Computed minimum optical phonon frequency, mean nearest-neighbour distance and maximum zone-centre phonon frequency without LO shift for a set of crystals that contain tantalum

We calculated the minimum optical phonon frequency, mean nearest-neighbour distance and maximum zone-centre phonon frequency without LO shift of 16 crystals that contain tantalum with SevenNet-0 in SevenNet. The results are collected in the table below.

| crystal | structure | min. optical phonon at Γ (cm⁻¹) | mean nearest-neighbour distance (Å) | max. phonon at Γ, no LO shift (cm⁻¹) |
|---|---|---|---|---|
| HfTaSiO6 | Imm2 | −379.99 | 1.9828 | 712.1 |
| LaTaPb2O6 | Fm-3m | −209.68 | 2.2502 | 776.9 |
| Ta4S5O5 | P-1 | −109.62 | 2.0720 | 804.2 |
| TaInO4 | P-4m2 | −78.95 | 2.0526 | 640.2 |
| Ta2IrRuO8 | Cmmm | 16.77 | 2.0087 | 690.7 |
| TaW2N3 | P-6m2 | 27.20 | 2.2016 | 657.9 |
| CaTa2O6 | P4_2/mnm | 31.56 | 2.0350 | 845.6 |
| YTaO4 | P2_1/c | 50.68 | 2.0082 | 827.3 |
| Rb3TaNb2O9 | Cm | 54.91 | 2.1075 | 833.4 |
| TiTaRu2 | Heusler | 69.03 | 2.7130 | 165.3 |
| TaNbW2 | Pmmm | 71.45 | 2.8085 | 189.0 |
| TiTa2Nb2MoN6 | P-6 | 72.40 | 2.0724 | 565.7 |
| Li2TaNbO6 | Amm2 | 77.39 | 1.9199 | 862.5 |
| TaNbV4 | F-43m | 79.26 | 2.6671 | 164.4 |
| Ta2NbN3 | Amm2 | 99.30 | 2.2274 | 570.9 |
| TaNbN2 | P-62m | 119.27 | 2.2391 | 603.4 |

Crystals with a larger mean nearest-neighbour distance mostly have a lower maximum zone-centre phonon frequency without LO shift. This is a tendency, not a strict rule. The tendency does not hold for LaTaPb2O6 and TiTa2Nb2MoN6. For LaTaPb2O6, the mean nearest-neighbour distance is 2.2502 Å and the maximum zone-centre phonon frequency without LO shift is 776.9 cm⁻¹. For TiTa2Nb2MoN6, they are 2.0724 Å and 565.7 cm⁻¹. So LaTaPb2O6 has the larger mean nearest-neighbour distance but the higher maximum zone-centre phonon frequency without LO shift. Of all crystals in the table, TaNbW2 has the largest mean nearest-neighbour distance and Li2TaNbO6 the smallest. In the table of phonon frequencies, a negative value stands for an imaginary frequency. An imaginary frequency means that the structure is not stable in this form.